Computed volume per atom, net spin moment per atom and formation energy for crystals that contain tellurium

The table lists volume per atom, net spin moment per atom and formation energy for 17 crystals that contain tellurium, calculated with PBEsol in VASP 6.6.1.

\begin{tabular}{lrrr}
\hline
crystal & volume per atom (Å³) & net moment per atom (μB) & formation energy (eV/atom) \\
\hline
MnHgTe2 (R3m) & 32.2 & 1.23 & -0.0132 \\
MnCdTe2 (I-42d) & 32.2 & 1.25 & -0.1389 \\
MgMn3Te4 (P-4m2) & 30.0 & 0.00 & -0.1759 \\
ZrMnIn2Te4 (I-42m) & 29.5 & 0.00 & -0.2704 \\
LaCeSb2Te2 (P4mm) & 29.0 & 0.10 & -1.2163 \\
CrCdTeSe (R3m) & 28.0 & 1.00 & -0.1042 \\
CdCoTe2 (Cm) & 27.8 & 0.00 & 0.0314 \\
Gd2TeSe (R-3m) & 26.4 & 0.00 & -1.7099 \\
MnFePb4Te2Se4 (P3m1) & 26.0 & 0.73 & -0.2596 \\
Mn2AgTe4 (spinel) & 25.5 & 0.91 & -0.1117 \\
Mn3TlTe3 (P6\_3/m) & 21.9 & 0.44 & -0.1792 \\
MnZnTeSe (Cm) & 20.4 & 0.00 & -0.1844 \\
MnCuTeSe (Cm) & 18.7 & 0.00 & -0.1157 \\
FeCoTe2 (Imm2) & 17.1 & 0.38 & -0.0627 \\
Fe4Te3Se (P-6m2) & 16.7 & 0.78 & -0.0215 \\
Mn5CdTe (P4/mmm) & 15.6 & 0.00 & 0.3793 \\
LaCrTeO6 (P-31c) & 13.3 & 0.33 & -2.1734 \\
\hline
\end{tabular}

Sorting by volume per atom gives no recognisable pattern in net spin moment per atom. CrCdTeSe (28.0 Å³) and CdCoTe2 (27.8 Å³) are close in volume per atom, yet their net spin moment per atom is 1.00 μB and 0.00 μB.